**Calculated ionisation energy, band gap and electron affinity of films that contain cadmium**

For a first look at films that contain cadmium, the table shows the ionisation energy, band gap and electron affinity of 7 of them, as calculated with HSE06@PBE in GPAW 26.7.0. Before these calculations, the crystal structures had been relaxed with a different method, PBEsol.

```
crystal	crystal structure	film	ionisation energy (eV)	band gap (eV)	electron affinity (eV)
Na2CdSnS4(001)	I-42m	6.6 Å	7.11	1.451	5.663
Cd2SnO4(010)	Pbam	9.9 Å	7.15	2.029	5.123
Cd5S3O2(110)	–	10 Å, O at the surface	6.11	1.643	4.466
CdSe(110)	zinc blende	17.2 Å	6.21	1.772	4.440
MgZnCdO3(010)	Cm	10.0 Å	7.09	2.850	4.239
Na2CdSnTe4(100)	I-42m	4.1 Å	5.95	2.063	3.891
Cd2PI(11-20)	R3m	8.7 Å	5.77	2.148	3.621
```

Of all the crystals in the table, MgZnCdO3(010) has the largest band gap, 2.850 eV, and Na2CdSnS4(001) has the smallest, 1.451 eV. Crystals with a larger band gap mostly have a smaller electron affinity. Cd2SnO4(010) and Cd5S3O2(110) go against this. With 2.029 eV, Cd2SnO4(010) has the larger band gap (for Cd5S3O2(110) it is 1.643 eV), but the electron affinity of Cd2SnO4(010), 5.123 eV, is larger than that of Cd5S3O2(110), 4.466 eV. For Cd2SnO4(010), the band gap is 2.029 eV and the electron affinity is 5.123 eV. For Na2CdSnTe4(100), the band gap is close at 2.063 eV, but the electron affinity is clearly different at 3.891 eV.